### Calculated minimum direct gap, formation energy, volume per atom and effective hole mass of crystals that contain zirconium

The table below lists the minimum direct gap, formation energy, volume per atom and effective hole mass of 16 crystals that contain zirconium. All values were calculated with r2SCAN+rVV10 in the unnamed code.

| crystal | structure | minimum direct gap (eV) | formation energy (eV/atom) | volume per atom (Å³) | hole mass (mₑ) |
|---|---|---|---|---|---|
| ZrTiCo2Sb2 | P-4m2 | 1.3 | −0.7178 | 17.54 | 1.1 |
| Zr2Hf3Se10 | P-3m1 | 1.4 | −1.5564 | 25.39 | 0.3 |
| ZrTiCo2As2 | P-4m2 | 1.5 | −0.8821 | 15.25 | 1.1 |
| ZrTiCo2P2 | P-4m2 | 1.6 | −1.0137 | 14.18 | 1.1 |
| Zr2Pb3O7 | I4/mmm | 2.4 | −2.4261 | 15.01 | 0.6 |
| ZrTiPb2O6 | I4/m | 2.6 | −2.6678 | 13.03 | 0.7 |
| ZrTiPb2O6 | P4/mmm | 2.7 | −2.6407 | 13.15 | 0.5 |
| SrZrAl2O6 | P4/mmm | 2.7 | −3.3037 | 9.94 | 1.6 |
| La2ZrPbO6 | R-3 | 2.8 | −3.1679 | 16.11 | 0.9 |
| Lu2Zr2O7 | Fd-3m | 2.8 | −3.7699 | 12.66 | 1.2 |
| ZrSn2Pb3O9 | Pmm2 | 2.8 | −2.0146 | 13.88 | 0.7 |
| ZrTiGe2O6 | I4mm | 2.9 | −2.3922 | 13.18 | 0.7 |
| Ba2ZrGeO6 | Amm2 | 3.3 | −3.0607 | 13.70 | 1.5 |
| Zr2SiSnO8 | Cmm2 | 3.3 | −2.9805 | 11.22 | 2.0 |
| Sr2ZrGeO6 | Amm2 | 3.6 | −3.0593 | 12.78 | 1.5 |
| BaCaZr2O6 | Cmmm | 3.9 | −3.5807 | 14.03 | 1.2 |

In most cases, a higher formation energy goes together with a smaller minimum direct gap. Comparing Sr2ZrGeO6 with Lu2Zr2O7 shows an exception. The formation energy of Sr2ZrGeO6 is higher (−3.0593 eV/atom against −3.7699 eV/atom), while its minimum direct gap is larger (3.6 eV against 2.8 eV). Of the crystals in the table, BaCaZr2O6 has the largest minimum direct gap, at 3.9 eV, and ZrTiCo2Sb2 has the smallest, at 1.3 eV.